The table lists the band gap and mean nearest-neighbour distance of 9 crystals that contain phosphorus. All values were calculated with rev-vdW-DF2 in CP2K.

```
crystal	band gap (eV)	mean nearest-neighbour distance (Å)
Al2AsP (Pmn2_1)	1.47	2.405
Cu3P (ReO3 type)	0.76	2.202
B2PN (R3m)	0.50	1.696
RuAsP (Pmn2_1)	0.34	2.359
AlIn3As2P2 (Pm)	0.33	2.506
Ba4BiP (Cmcm)	0.00	3.437
LaTaP2I2 (R-3m)	0.00	2.762
NbAsP (Cm)	0.00	2.540
WMoP2Br2 (P-6m2)	0.00	2.567
```

Compare Al2AsP and RuAsP. Their mean nearest-neighbour distances are 2.405 Å and 2.359 Å, nearly equal. Their band gaps are 1.47 eV and 0.34 eV, clearly different. There is an inverse tendency between mean nearest-neighbour distance and band gap. Crystals with a larger mean nearest-neighbour distance mostly show a smaller band gap. Compare Al2AsP with B2PN. The mean nearest-neighbour distance is 2.405 Å for Al2AsP and 1.696 Å for B2PN. The band gap, however, is 1.47 eV for Al2AsP and 0.50 eV for B2PN, so that of Al2AsP is larger.